The table below lists the change in volume per atom and distance to the site's neighbours of 8 chlorine-doped crystals that contain carbon, as calculated with PBEsol in GPAW 26.7.0.

| crystal | crystal structure | defect | change in volume (%) | mean distance to neighbours (Å) |
|---|---|---|---|---|
| Ge3C2S2 | P3 | Cl-doped, cell of 28 atoms | 1.9 | 2.536 |
| LiB3C3 | Amm2 | Cl-doped, cell of 28 atoms | 5.3 | 2.006 |
| Al2CS | R3m | Cl-doped, cell of 28 atoms | 0.3 | 2.523 |
| WMo3C4 | P6_3/mmc | Cl-doped, cell of 32 atoms | 2.2 | 2.346 |
| TaNbC2 | P-3m1 | Cl-doped, cell of 32 atoms | 3.4 | 2.518 |
| SiC | wurtzite | Cl-doped, cell of 36 atoms | 3.5 | 2.402 |
| W2C | P-31m | Cl-doped, cell of 27 atoms | 3.7 | 2.322 |
| ZrHf2C3 | P-3m1 | Cl-doped, cell of 24 atoms | 3.0 | 2.496 |

The largest distance to the site's neighbours in the table was that of Cl-doped Ge3C2S2 (2.536 Å), and the smallest was that of Cl-doped LiB3C3 (2.006 Å). Crystals with a larger distance to the site's neighbours tended to have a smaller change in volume per atom. One exception was Cl-doped TaNbC2, whose distance to the site's neighbours of 2.518 Å was larger than the 2.346 Å of Cl-doped WMo3C4, while its change in volume per atom, 3.4 %, was larger than that of Cl-doped WMo3C4, 2.2 %. For Cl-doped Al2CS and Cl-doped TaNbC2, the distance to the site's neighbours was close (2.523 Å and 2.518 Å), whereas the change in volume per atom was not: 0.3 % for Cl-doped Al2CS and 3.4 % for Cl-doped TaNbC2.